## Computed formation energy, lattice parameter a and density for a set of crystals of space group Pmc2_1 that contain arsenic

We report the formation energy, lattice parameter a and density of 13 crystals of space group Pmc2_1 that contain arsenic, calculated at the PBEsol level with VASP.

```
crystal    formation energy (eV/atom)   a (Å)  density (g/cm³)
ZrAsP                          -0.985  3.5777             6.24
AlGaAsN                        -0.504  3.5818             4.81
Al2AsP                         -0.497  3.9344             3.07
AlGaAsP                        -0.418  3.9265             3.91
GaNi2As                        -0.382  3.5154             8.25
CrCoAs2                        -0.276  3.3703             8.00
GaInAsP                        -0.262  4.0656             5.04
Ga2AsN                         -0.249  3.5752             5.81
CrRuAs2                        -0.235  3.4442             8.50
GaInSbAs                       -0.124  4.2764             5.59
CuAgAs2S2                      -0.114  3.8266             5.15
AgBiAsI                         0.152  3.6681             7.36
AgSbAsI                         0.183  3.5503             6.62
```

The largest lattice parameter a in the table belongs to GaInSbAs (4.2764 Å), and the smallest to CrCoAs2 (3.3703 Å). A higher density is, for the most part, accompanied by a smaller lattice parameter a. GaInSbAs and AlGaAsN run counter to this tendency. The density of GaInSbAs (5.59 g/cm³) exceeds that of AlGaAsN (4.81 g/cm³), whereas the lattice parameter a of GaInSbAs (4.2764 Å) is larger than that of AlGaAsN (3.5818 Å). The tendency is broken too by AgBiAsI relative to Ga2AsN: despite the higher density of AgBiAsI (7.36 g/cm³, against 5.81 g/cm³ for Ga2AsN), the lattice parameter a of AgBiAsI (3.6681 Å) is larger than that of Ga2AsN (3.5752 Å).

Calculations of this sort leave open whether every crystal here can be made, and some remain purely theoretical.